Volume per atom and density of states near the Fermi level in a set of crystals with the cubic Laves structure

Here I have collected volume per atom and density of states near the Fermi level for 7 crystals with the cubic Laves structure. All values were calculated with TPSS, using VASP 6.6.1.

| crystal | volume per atom (Å³) | DOS within 0.2 eV of the Fermi level (states/eV per atom) |
|---|---|---|
| TiV2 | 14.599 | 2.64 |
| HfV2 | 15.854 | 2.21 |
| ZrV2 | 16.145 | 1.95 |
| CaPt2 | 18.813 | 0.71 |
| CaGa2 | 20.468 | 0.47 |
| CaAl2 | 21.159 | 0.46 |
| Au2Bi | 21.414 | 0.23 |

Of all entries, Au2Bi shows the largest volume per atom (21.414 Å³) and TiV2 the smallest (14.599 Å³). Density of states near the Fermi level and volume per atom put the crystals in precisely opposite orders. The mean volume per atom is 15.533 Å³ for the 3 crystals that contain vanadium and 20.463 Å³ for the rest.